# Calculated ionisation energy, band gap, surface energy and electron affinity for films that contain chlorine

Calculated ionisation energy, band gap, surface energy and electron affinity are given for 11 films that contain chlorine. The calculations were done with PBE in GPAW 26.7.0.

| crystal | crystal structure | film | ionisation energy (eV) | band gap (eV) | surface energy (J/m²) | electron affinity (eV) |
|---|---|---|---|---|---|---|
| CsTlBrCl(110) | P4mm | 6.9 Å | 5.2 | 3.61 | 0.059 | 1.599 |
| BiSeCl(001) | Pnma | 15.6 Å | 6.0 | 1.63 | 0.072 | 4.400 |
| Cs2SnCl6(100) | Fm-3m | 7.6 Å | 7.2 | 2.87 | 0.078 | 4.299 |
| Tl3ICl2(11-20) | P-6m2 | 6.9 Å | 5.4 | 2.43 | 0.105 | 2.985 |
| AgCl(001) | rock salt | 16.9 Å | 5.5 | 1.00 | 0.121 | 4.544 |
| KCl(110) | CsCl type | 8.1 Å | 5.5 | 4.13 | 0.182 | 1.393 |
| Na3ScCl6(010) | P2_1/c | 7.2 Å | 7.0 | 3.65 | 0.209 | 3.378 |
| ZnCl2(110) | I-42d | 6.2 Å | 7.6 | 3.87 | 0.212 | 3.773 |
| Ag2BrCl(11-20) | R-3m | 8.1 Å | 5.8 | 1.13 | 0.226 | 4.636 |
| Sr2ClF3(11-20) | R3m | 4.2 Å | 6.7 | 5.07 | 0.372 | 1.653 |
| Y2Cl3(010) | C2/m | 3.8 Å | 3.0 | 0.17 | 0.507 | 2.846 |

No clear tendency links the surface energy to the ionisation energy in these data. At the top of the range in surface energy stands Y2Cl3(010), with 0.507 J/m². At the bottom stands CsTlBrCl(110), with 0.059 J/m².